**Table of refractive index, lattice parameter c and bulk modulus for crystals of space group C222**

The table below lists the refractive index, lattice parameter c and bulk modulus of 7 crystals of space group C222, calculated with PBEsol in VASP 6.6.1.

\begin{tabular}{lrrr}
\hline
crystal & long-wavelength refractive index & c (Å) & bulk modulus (GPa) \\
\hline
Al4GaInP6 & 3.013 & 5.54 & 83 \\
ZrTi3O8 & 2.469 & 5.41 & 190 \\
Sc2TaNbO8 & 2.245 & 5.55 & 174 \\
Zr3HfO8 & 2.096 & 5.65 & 187 \\
ZrGe2SnO8 & 2.065 & 5.45 & 170 \\
HfSi2GeO8 & 1.944 & 5.18 & 210 \\
ZrHf2O6 & 1.655 & 6.75 & 72 \\
\hline
\end{tabular}

The lattice parameter c does not appear to follow the refractive index in any consistent way here. Averaged over the 3 crystals that contain hafnium, the refractive index is 1.898. The remaining crystals average 2.448.

The calculations cannot confirm that all of these crystals can be made. Some have so far been described only on paper.